## Crystals of three elements with their computed Debye temperature, longitudinal speed of sound, elastic constant C33 and volume per atom

The table below lists the Debye temperature, longitudinal speed of sound, elastic constant C33 and volume per atom of 14 crystals of three elements. All values were calculated with PET-OMat-S in UPET.

```
crystal            elastic Debye temperature (K)  longitudinal speed of sound (km/s)  C33 (GPa)  volume per atom (Å³)
Sc2GaN3 (P-3m1)                            628.7                                 7.9     384.51                 10.96
YRu3Sn2 (P6/mmm)                           316.6                                 4.9     287.24                 19.66
FeCo2Ni (P-6m2)                            448.8                                 5.4     239.06                 10.78
FeNi6Sb (P4/mmm)                           414.1                                 5.5     231.86                 11.98
B2SbP (P-4m2)                              605.7                                 7.2     220.36                 14.80
MgCdO2 (P4/mmm)                            478.2                                 6.1     206.86                 12.04
TiMoSi2 (R-3m)                             344.1                                 5.8     167.88                 15.99
InNiAu2 (P4/mmm)                           187.6                                 3.4     153.53                 16.88
Ni2BiBr (P-4m2)                            142.5                                 3.0     133.29                 21.99
CuAuSn2 (P-6m2)                            192.1                                 3.3     130.47                 21.60
Pd4Se3S5 (R3)                              178.4                                 4.1     125.22                 18.72
Pt4Bi7Sb (R3)                              152.1                                 2.9      99.61                 26.20
BaGa3Cu (I4mm)                             249.1                                 3.7      74.91                 21.98
Li3BrCl2 (I4/mmm)                          331.2                                 4.5      46.19                 18.40
```

By and large, the volume per atom and the Debye temperature move in opposite directions here: where the volume per atom is larger, the Debye temperature is usually lower. YRu3Sn2 runs against this trend. Its volume per atom is larger than that of InNiAu2 (19.66 Å³ against 16.88 Å³), yet its Debye temperature is higher (316.6 K against 187.6 K). At 26.20 Å³, Pt4Bi7Sb tops the table in volume per atom, while FeCo2Ni sits at the bottom with 10.78 Å³.